# Change in volume per atom and density of states near the Fermi level of point defects in crystals that contain palladium

The table lists change in volume per atom and density of states near the Fermi level for 11 point defects in crystals that contain palladium, all computed with PBEsol in GPAW 26.7.0.

```
crystal     crystal structure                                             defect  change in volume (%)  DOS within 0.4 eV of the Fermi level (states/eV per atom)
NbPdSi                   Pnma                                             25% Ni                −2.595                                                      0.583
FePd                     R-3m                                           6.25% Ni                −0.960                                                      0.933
AgAu2Pd                  P2/m                                             25% Mg                −0.798                                                      0.276
Pd                        fcc                         Al-doped, cell of 27 atoms                −0.318                                                      1.480
FeCoNiPd                 Pmmm                                             25% Cu                 0.592                                                      0.775
Zr2TiPdSi4                 Pm                                           12.5% Ga                 0.656                                                      0.557
PdPtSi                  I-4m2                         Ge-doped, cell of 24 atoms                 0.855                                                      0.431
PdPt3Si3Ge                 Pm  16.7% As, +1.5% biaxial strain in the (100) plane                 1.187                                                      0.312
SrPd2As2               I4/mmm                                             25% Ag                 2.129                                                      0.351
PdPtSi2                Pmc2_1    25% Sn, +2.4% biaxial strain in the (010) plane                 4.984                                                      0.261
PdPtIr2Si4                 Pm                                             25% In                 7.732                                                      0.276
```

The largest change in volume per atom belongs to PdPtIr2Si4 with 25% In (7.732 %) and the smallest to NbPdSi with 25% Ni (−2.595 %). The density of states near the Fermi level and the change in volume per atom tend to move in opposite directions: higher density of states near the Fermi level, smaller change in volume per atom. Ge-doped PdPtSi breaks the pattern relative to AgAu2Pd with 25% Mg, with a higher density of states near the Fermi level (0.431 states/eV per atom vs 0.276 states/eV per atom) but a larger change in volume per atom (0.855 % vs −0.798 %). NbPdSi with 25% Ni and Al-doped Pd go against the trend too. The density of states near the Fermi level is higher for Al-doped Pd (1.480 states/eV per atom against 0.583 states/eV per atom), but the change in volume per atom of Al-doped Pd is larger (−0.318 % against −2.595 %). The 4 crystals that contain platinum have a mean change in volume per atom of 3.690 %, the others −0.185 %.